Manganese-doped crystals compared by maximum atomic spin moment and gap between filled and empty levels

We start from 7 manganese-doped crystals. For each of them the table gives the maximum atomic spin moment and gap between filled and empty levels, calculated at the r2SCAN level with VASP. Each crystal structure was first relaxed with PBEsol, and the calculations started from these geometries.

\begin{tabular}{lrrrr}
\hline
crystal & crystal structure & defect & max. spin moment of an atom (μB) & gap between filled and empty levels (eV) \\
\hline
Sc2SnPbO6 & R3 & Mn-doped, cell of 30 atoms & 3.726 & 0.00 \\
Ga2InN3 & P3m1 & Mn-doped, cell of 36 atoms & 3.624 & 0.00 \\
Mg2VBr6 & P-31m & Mn-doped, cell of 27 atoms & 4.488 & 2.08 \\
SiGe5 & C222\_1 & Mn-doped, cell of 24 atoms & 3.546 & 0.00 \\
ZnO & wurtzite & Mn-doped, cell of 36 atoms & 4.412 & 0.17 \\
BiSbTe3 & – & Mn-doped, sheet, cell of 20 atoms & 3.926 & 0.00 \\
OsAs2 & Pnnm & Mn-doped, +0.5\% biaxial strain in the (010) plane, cell of 24 atoms & 2.890 & 0.00 \\
\hline
\end{tabular}

The maximum atomic spin moment ranges from 2.890 μB for Mn-doped OsAs2 to 4.488 μB for Mn-doped Mg2VBr6. In most cases, the crystal with the larger gap between filled and empty levels also has the larger maximum atomic spin moment.